The band gap and mean nearest-neighbour distance in this table belong to 19 crystals that contain fluorine and result from calculations with PBEsol in Quantum ESPRESSO. You do not need a calculation for the mean atomic mass, since the formula already gives it.

```
crystal           structure  band gap (eV)  mean nearest-neighbour distance (Å)  mean atomic mass (u)
Li4ClF3               Pm-3m           7.40                                2.192                  15.0
NaLi2F3              P2_1/m           7.37                                2.017                  15.6
Na2Li3F5             I4/mmm           6.88                                1.999                  16.2
CsRb2ScF6              I4/m           6.07                                2.260                  46.3
KNa3F4                Pm-3m           5.53                                2.437                  23.0
Cs4Cl3F               Pm-3m           4.48                                3.368                  82.1
Mg2SnF6               P-62m           3.87                                2.058                  31.3
Rb4I3F                Pm-3m           3.52                                3.545                  92.7
Cs2HF                P4/mmm           2.30                                3.024                  71.5
Rb3TeF                Pm-3m           2.16                                2.960                  80.6
CdF2                 P3_121           2.10                                2.203                  50.1
K2NiF6                Fm-3m           1.74                                2.025                  27.9
LiMnF3     cubic perovskite           0.89                                2.214                  23.8
SrZnAsF              P4/nmm           0.68                                2.508                  61.7
Li2CrF6            P4_2/mnm           0.00                                1.863                  20.0
KCoF3      cubic perovskite           0.00                                2.180                  31.0
FeCuF4                 Cmmm           0.00                                1.993                  32.6
MgCuF3     cubic perovskite           0.00                                2.084                  29.0
LaYCF                  P3m1           0.00                                2.519                  64.7
```

In general, a larger mean nearest-neighbour distance goes with a higher mean atomic mass in this table. The tendency breaks for Li4ClF3 and FeCuF4. With 2.192 Å against 1.993 Å, the mean nearest-neighbour distance of Li4ClF3 is larger, yet its mean atomic mass (15.0 u) is lower than that of FeCuF4 (32.6 u). The mean nearest-neighbour distance is largest for Rb4I3F, at 3.545 Å, and smallest for Li2CrF6, at 1.863 Å. Li4ClF3 and CdF2 have nearly the same mean nearest-neighbour distance (2.192 Å and 2.203 Å) but clearly different mean atomic masses: 15.0 u and 50.1 u.